This page collects lattice parameter c and volume per atom for 10 crystals with the wurtzite structure. All values come from rSCAN calculations in GPAW.

| crystal | c (Å) | volume per atom (Å³) |
|---|---|---|
| MgTe | 7.4591 | 33.8 |
| GePb | 7.3510 | 31.7 |
| AlSb | 7.1738 | 29.4 |
| CdSe | 7.0685 | 28.7 |
| InAs | 7.0729 | 28.4 |
| AlAs | 6.5898 | 22.9 |
| InN | 5.7110 | 15.5 |
| ZnO | 5.2077 | 11.8 |
| MgO | 5.0270 | 11.8 |
| BN | 4.1978 | 5.9 |

As a rule, where the volume per atom is larger, the lattice parameter c is larger too. The tendency does not hold for CdSe and InAs. With 28.7 Å³ against 28.4 Å³, CdSe has the larger volume per atom, yet its lattice parameter c (7.0685 Å) is smaller than that of InAs (7.0729 Å). For lattice parameter c, the values run between 4.1978 Å for BN and 7.4591 Å for MgTe.